Calculated band gap, ionisation energy and electron affinity of films that contain carbon

Calculations with PBEsol in CP2K 2026.2 gave the band gap, ionisation energy and electron affinity shown here. The table contains 9 films that contain carbon. The crystal structures had been relaxed with r2SCAN before these calculations.

```
crystal          crystal structure    film  band gap (eV)  ionisation energy (eV)  electron affinity (eV)
BaMgC2O6(11-20)               R-3m   7.5 Å          3.741                    6.49                    2.75
LiHC2O2(010)                   P-1   9.4 Å          2.977                    6.27                    3.30
HfSiC2(11-20)                  R3m   6.6 Å          0.823                    3.81                    2.99
HfSi2C3(110)                Cmc2_1  14.9 Å          0.405                    3.73                    3.32
KSeCN(010)                    Pbcm  10.0 Å          3.564                    5.48                    1.91
Li2CN2(100)                 I4/mmm   7.3 Å          3.721                    5.05                    1.33
LiBC(11-20)               P6_3/mmc   8.2 Å          1.125                    4.68                    3.56
NbSi3C4(11-20)                 R3m   6.3 Å          0.255                    4.56                    4.31
Ba2Li2CS(11-20)              P-6m2   6.2 Å          0.279                    2.44                    2.16
```

As a rule, a higher ionisation energy comes with a larger band gap. The trend is clear but not strict. Against the trend, the band gap of LiHC2O2(010) is smaller than that of Li2CN2(100), at 2.977 eV against 3.721 eV. This holds although the ionisation energy of LiHC2O2(010) is higher, at 6.27 eV against 5.05 eV.

NbSi3C4(11-20) and HfSi2C3(110) form one more exception. With 4.56 eV, NbSi3C4(11-20) has a higher ionisation energy than HfSi2C3(110) with 3.73 eV. Even so, NbSi3C4(11-20) has a smaller band gap, at 0.255 eV against 0.405 eV. The largest value of the band gap is 3.741 eV, for BaMgC2O6(11-20). The smallest is 0.255 eV, for NbSi3C4(11-20). The mean band gap is 0.494 eV for the 3 crystals that contain silicon. It is 2.568 eV for the remaining crystals.